For 6 point defects in crystals that contain manganese, maximum atomic spin moment and maximum shift of a host atom were computed with LDA, using VASP, and are collected below.

<table>
<tr><th>crystal</th><th>crystal structure</th><th>defect</th><th>max. spin moment of an atom (μB)</th><th>max. shift of a host atom (Å)</th></tr>
<tr><td>TiMnPd2Sb2</td><td>R3m</td><td>Sb vacancy (site 2 of 2), cell of 23 atoms</td><td>3.854</td><td>0.1</td></tr>
<tr><td>MnCo2Si</td><td>Heusler</td><td>Co vacancy, cell of 31 atoms</td><td>2.888</td><td>0.1</td></tr>
<tr><td>MnS</td><td>rock salt</td><td>Mn vacancy, cell of 31 atoms</td><td>3.227</td><td>0.1</td></tr>
<tr><td>KLiMnO2</td><td>C2/m</td><td>Li vacancy, cell of 29 atoms</td><td>4.046</td><td>0.4</td></tr>
<tr><td>Mn2MoSnO7</td><td>Cm</td><td>O vacancy (site 1 of 5), cell of 32 atoms</td><td>4.040</td><td>0.7</td></tr>
<tr><td>TiMnCo2</td><td>Heusler</td><td>Ti-on-Mn antisite, cell of 32 atoms</td><td>2.787</td><td>0.1</td></tr>
</table>

Sorting by maximum shift of a host atom roughly sorts by maximum atomic spin moment as well, with a larger maximum shift of a host atom usually meaning a larger maximum atomic spin moment. Not every pair follows the tendency. The maximum shift of a host atom of the O vacancy in Mn2MoSnO7 is larger than that of the Li vacancy in KLiMnO2 (0.7 Å versus 0.4 Å), while its maximum atomic spin moment of 4.040 μB is smaller than the 4.046 μB of the Li vacancy in KLiMnO2. The largest maximum atomic spin moment in the table belongs to the Li vacancy in KLiMnO2 (4.046 μB), the smallest maximum atomic spin moment to the Ti-on-Mn antisite in TiMnCo2 (2.787 μB).